The table below lists the density and volume per atom of 6 crystals of space group C2/m that contain nitrogen, all calculated with PBE in VASP.

```
crystal  density (g/cm³)  volume per atom (Å³)
Sc2BN3             3.708                  10.7
Sc5ZrN6            4.768                  11.6
Zr3CN2             6.967                  12.5
ZrMo5N6            8.629                  10.5
WMo2N3            11.410                  10.1
Hf3CN2            13.306                  12.0
```

Sorting by density leaves the volume per atom without a clear pattern. To get the density, divide the mean atomic mass by the volume per atom. If the mass is in u and the volume in Å³, a factor of 1.6605 converts the result to g/cm³. The largest volume per atom belongs to Zr3CN2 and the smallest volume per atom to WMo2N3, with 12.5 Å³ and 10.1 Å³ respectively.